## Poisson's ratio, shear modulus and density for crystals that contain thorium

Calculations with PET-OMat-S in UPET gave the Poisson's ratio, shear modulus and density shown here. The table contains 11 crystals that contain thorium.

| crystal | structure | Poisson's ratio | shear modulus (GPa) | density (g/cm³) |
|---|---|---|---|---|
| ThNi | Pnma | 0.380 | 22 | 11.2 |
| ThBiTe | P4/nmm | 0.316 | 27 | 10.0 |
| ThCoSn | P-62m | 0.306 | 48 | 10.7 |
| ThCo2 | P6/mmm | 0.364 | 31 | 10.8 |
| ThFe2Si2 | I4/mmm | 0.246 | 92 | 8.5 |
| ThLa2Cd3Ir3 | Amm2 | 0.357 | 30 | 11.3 |
| Th2BiN2 | I4/mmm | 0.270 | 36 | 9.8 |
| Th2GdFe9 | R3m | 0.346 | 32 | 10.0 |
| Th2LaCd3Ir3 | Amm2 | 0.371 | 31 | 12.2 |
| ThV2H2 | P6/mmm | 0.286 | 48 | 8.6 |
| ThAl4Co | Cmcm | 0.243 | 62 | 6.1 |

As a rule, a higher density comes with a higher Poisson's ratio. The trend is clear but not strict. ThCoSn and Th2GdFe9 form an exception. The density of ThCoSn is 10.7 g/cm³, against 10.0 g/cm³ for Th2GdFe9. The Poisson's ratio of ThCoSn is 0.306, which is lower than the 0.346 of Th2GdFe9. Th2LaCd3Ir3 has the highest density, with 12.2 g/cm³. ThAl4Co has the lowest, with 6.1 g/cm³.